Using GFN1-xTB within tblite, we calculated the gap between filled and empty levels and outward shift of the neighbours of 19 point defects in crystals that contain molybdenum. The results are collected in the table.

| crystal | crystal structure | defect | gap between filled and empty levels (eV) | mean outward shift of neighbours (Å) |
|---|---|---|---|---|
| WMoSe4 | P-3m1 | Se-on-W antisite, cell of 36 atoms | 0.00 | 0.08 |
| W2Mo2SeS7 | Cm | W vacancy (next to 4 S and 2 Se), cell of 23 atoms | 0.00 | 0.04 |
| WMoSe2S2 | P3m1 | Se-on-W antisite, cell of 24 atoms | 0.32 | 0.03 |
| W3MoSe6S2 | P3m1 | Mo-on-W antisite (site 3 of 3), cell of 36 atoms | 0.73 | 0.03 |
| W2MoSe2S4 | P3m1 | Mo-on-W antisite (site 1 of 2), cell of 36 atoms | 1.12 | 0.03 |
| W3MoSe4S4 | Pm | Se-on-W antisite (site 1 of 3), cell of 24 atoms | 0.30 | 0.02 |
| W4MoSe5S5 | Cm | S-on-Se antisite (site 4 of 5), cell of 30 atoms | 1.46 | 0.00 |
| W3MoS8 | Imm2 | W vacancy (site 1 of 2), cell of 23 atoms | 0.34 | -0.01 |
| W2Mo2Se3S5 | Pm | S-on-Mo antisite (next to 5 S and 1 Se), cell of 24 atoms | 0.24 | -0.02 |
| WMo3Se5S3 | P3m1 | S-on-Se antisite (site 5 of 5), cell of 36 atoms | 0.80 | -0.03 |
| WMoS4 | P-3m1 | S-on-Mo antisite, cell of 48 atoms | 0.03 | -0.04 |
| W3MoSe3S5 | Cm | S vacancy (site 5 of 5), cell of 23 atoms | 0.34 | -0.08 |
| W2MoS6 | – | S vacancy (next to 2 Mo and 1 W), sheet, cell of 26 atoms | 1.11 | -0.09 |
| MoS2 | R3m | S vacancy (site 1 of 2), +1.5% biaxial strain in the (0001) plane, cell of 35 atoms | 0.77 | -0.09 |
| W3MoSe5S3 | P3m1 | S vacancy (site 2 of 3), cell of 35 atoms | 0.52 | -0.12 |
| WMoSeS3 | P3m1 | S vacancy (site 4 of 6), cell of 35 atoms | 0.47 | -0.14 |
| W3MoSe8 | P-6m2 | Se vacancy (site 2 of 4), cell of 35 atoms | 0.52 | -0.16 |
| WMoSe3S | P3m1 | Mo vacancy, −2% biaxial strain in the (0001) plane, cell of 23 atoms | 0.00 | -0.18 |
| Mo4TeSe7 | P3m1 | Se vacancy (site 3 of 7), cell of 35 atoms | 0.41 | -0.21 |

The outward shift of the neighbours ranges from -0.21 Å for the Se vacancy in Mo4TeSe7 to 0.08 Å for the Se-on-W antisite in WMoSe4. The present results reveal no clear association between gap between filled and empty levels and outward shift of the neighbours.